## Calculated gap between filled and empty levels, outward shift of the neighbours and maximum shift of a host atom for oxygen vacancies

We used VASP with PBE to calculate the gap between filled and empty levels, outward shift of the neighbours and maximum shift of a host atom of 15 oxygen vacancies, and the table summarizes what came out.

| crystal | crystal structure | defect | gap between filled and empty levels (eV) | mean outward shift of neighbours (Å) | max. shift of a host atom (Å) |
|---|---|---|---|---|---|
| ZnH2O2 | – | O vacancy, sheet, cell of 34 atoms | 2.37 | -1.15 | 1.15 |
| Sc2GaInO6 | R3 | O vacancy (site 2 of 2), cell of 39 atoms | 2.13 | -0.05 | 0.53 |
| Si3SnO8 | Cmmm | O vacancy (next to 3 Si), cell of 23 atoms | 2.02 | 0.01 | 0.15 |
| ZrHfCd2O6 | R3 | O vacancy (4-fold site), cell of 29 atoms | 1.67 | -0.20 | 0.68 |
| Li4TiO4 | Cmcm | O vacancy (site 2 of 2), cell of 35 atoms | 1.55 | 0.10 | 0.17 |
| Y2O3 | R-3c | O vacancy, cell of 29 atoms | 1.29 | 0.06 | 0.09 |
| Mg2ZnCdO4 | Cm | O vacancy (site 8 of 8), cell of 31 atoms | 1.20 | 0.00 | 0.34 |
| ZrO2 | P4_2/nmc | O vacancy, cell of 23 atoms | 1.07 | -0.05 | 0.10 |
| SnO2 | P4_2/mnm | O vacancy, cell of 23 atoms | 0.93 | -0.04 | 0.08 |
| Mg3Zn4O7 | R3m | O vacancy (site 1 of 7), cell of 41 atoms | 0.87 | -0.12 | 0.17 |
| MgZn3Cd2O6 | P3m1 | O vacancy (site 2 of 6), cell of 35 atoms | 0.68 | -0.15 | 0.48 |
| Lu2TaNbSi4O16 | P-4m2 | O vacancy (site 2 of 4), cell of 23 atoms | 0.66 | -0.25 | 0.26 |
| Mg2Zn2CdO5 | R3m | O vacancy (next to 4 Mg), cell of 29 atoms | 0.00 | 0.07 | 0.08 |
| ZrHf2TiO8 | Pmm2 | O vacancy (site 8 of 8), cell of 23 atoms | 0.00 | 0.01 | 0.05 |
| Ba2ZrHfO6 | P4/mmm | O vacancy (next to 1 Hf and 1 Zr), cell of 29 atoms | 0.00 | 0.01 | 0.03 |

- On the whole, crystals with a larger maximum shift of a host atom tend to have a smaller outward shift of the neighbours, although the trend is not without exceptions.
- The O vacancy in Li4TiO4 and the O vacancy in SnO2 run against this tendency. Although the maximum shift of a host atom of the O vacancy in Li4TiO4 is larger, 0.17 Å as against 0.08 Å, its outward shift of the neighbours (0.10 Å) is larger than that of the O vacancy in SnO2 (-0.04 Å).
- The outward shift of the neighbours is largest for the O vacancy in Li4TiO4 (0.10 Å) and smallest for the O vacancy in ZnH2O2 (-1.15 Å).